**Films that contain germanium and their ionisation energy and electron affinity**

Let's start with the table. It has 7 films that contain germanium, and the ionisation energy and electron affinity for each come from calculations with RPBE in SIESTA. Just so it's clear, the relaxation of the structures was done earlier, with PBEsol.

| crystal | crystal structure | film | ionisation energy (eV) | electron affinity (eV) |
|---|---|---|---|---|
| GeSnO4(001) | P2_1/c | 4.9 Å | 7.1 | 5.97 |
| GeSn(0001) | R-3m | 21.2 Å, H-capped | 4.3 | 4.22 |
| ZnGeN2(010) | P2_1/c | 12.7 Å | 5.6 | 3.95 |
| GeTe(11-20) | R3m | 10.4 Å | 4.4 | 3.86 |
| MgGeN2(11-20) | P3m1 | 9.6 Å | 4.4 | 3.59 |
| Si2Ge3Sn(100) | I-4m2 | 8.1 Å, H-capped | 4.3 | 3.25 |
| K2GeF6(10-10) | P-3m1 | 19.5 Å | 7.0 | 0.81 |

Electron affinity and ionisation energy don't seem to be connected in any clear way for these crystals.